Table of maximum atomic spin moment, formation energy, volume per atom and band gap on the k-point mesh for crystals that contain yttrium

PBE+U calculations in VASP give the maximum atomic spin moment, formation energy, volume per atom and band gap on the k-point mesh shown below for 8 crystals that contain yttrium. Gaps under 0.1 eV are given as zero.

| crystal | structure | max. spin moment of an atom (μB) | formation energy (eV/atom) | volume per atom (Å³) | gap on the k-point mesh (eV) |
|---|---|---|---|---|---|
| Eu2Y6Ir5C12 | C2/m | 6.71 | -0.30 | 15.6 | 0.0 |
| GdYNi7 | R-3m | 6.93 | -0.37 | 14.2 | 0.0 |
| Gd2Y6Rh5B12 | C2/m | 6.91 | -0.45 | 14.6 | 0.0 |
| Eu3Y2Bi3 | P6_3/mcm | 6.83 | -0.77 | 33.5 | 0.0 |
| YMn4Cu3O12 | Im-3 | 3.74 | -1.84 | 10.2 | 0.0 |
| BaYNiO4 | Pnma | 1.41 | -2.66 | 13.5 | 0.0 |
| K2Y2V3O10 | I4/mmm | 1.01 | -2.83 | 12.8 | 1.1 |
| Y3MnO6 | Cmc2_1 | 3.83 | -3.46 | 13.4 | 0.7 |

Where the formation energy is higher, the band gap on the k-point mesh is usually smaller. An exception: K2Y2V3O10 has the higher formation energy (-2.83 eV/atom against -3.46 eV/atom for Y3MnO6) but a larger band gap on the k-point mesh (1.1 eV against 0.7 eV). Crystals that contain oxygen (4 in all) average -2.70 eV/atom in formation energy, against -0.47 eV/atom for the remaining ones.